This entry collects 9 films that contain oxygen. For each one I list the electron affinity, minimum direct gap and ionisation energy, calculated in SIESTA at the PBEsol level. All geometries come from an earlier relaxation with r2SCAN.

| crystal | crystal structure | film | electron affinity (eV) | minimum direct gap (eV) | ionisation energy (eV) |
|---|---|---|---|---|---|
| YOF(100) | P4/nmm | 5.7 Å | 0.56 | 4.423 | 4.462 |
| LaLuO3(11-20) | P3m1 | 7.5 Å | 0.88 | 3.404 | 4.036 |
| Y2HfO5(001) | Cmcm | 5.4 Å | 0.93 | 3.131 | 3.813 |
| LaLuY2O6(010) | Cm | 5.5 Å | 0.96 | 2.805 | 3.744 |
| ScAl2GaO6(10-10) | P-3m1 | 10.9 Å | 3.59 | 2.485 | 6.060 |
| Cu2O(111) | Pn-3m | 9.7 Å | 4.28 | 0.529 | 4.809 |
| Ta2O5(001) | C2/c | 5.4 Å | 4.58 | 2.778 | 7.274 |
| LuVO4(001) | I4_1/a | 8.2 Å | 4.71 | 2.553 | 7.261 |
| AgReO4(001) | I4_1/a | 11.3 Å | 5.08 | 2.144 | 7.066 |

Where the minimum direct gap is larger, the electron affinity is usually smaller. The rule is not strict. Ta2O5(001) and ScAl2GaO6(10-10) do not fit the trend: minimum direct gap 2.778 eV against 2.485 eV, yet electron affinity 4.58 eV against 3.59 eV, so the electron affinity of Ta2O5(001) is larger. Of all rows, YOF(100) shows the largest minimum direct gap, at 4.423 eV. The smallest minimum direct gap belongs to Cu2O(111), at 0.529 eV.